## Density and formation energy of crystals that contain lithium

This file covers 7 crystals that contain lithium. Their density and formation energy are results of calculations with SCAN+rVV10 in VASP, not measured values.

```
crystal      structure  density (g/cm³)  formation energy (eV/atom)
Li8Al3GaRh4      P-43m              5.0                      -0.561
LiO           P4_2/mmc              1.9                      -1.300
Li2MgSiSe3S         Cm              3.1                      -1.176
LiNbSe3            R3c              5.1                      -0.876
Li2CuPS4           I-4              2.7                      -0.907
LiIn3Sb2Te2      P-4m2              5.3                      -0.414
LiTaSe3            R3c              6.5                      -0.855
```

In general, a higher formation energy is accompanied by a higher density, with some exceptions. The tendency does not hold for Li8Al3GaRh4 and LiNbSe3. Although the formation energy of Li8Al3GaRh4 is higher (-0.561 eV/atom compared with -0.876 eV/atom), its density, 5.0 g/cm³, is lower than that of LiNbSe3, 5.1 g/cm³. Of the crystals listed, LiIn3Sb2Te2 has the highest formation energy (-0.414 eV/atom) and LiO the lowest (-1.300 eV/atom).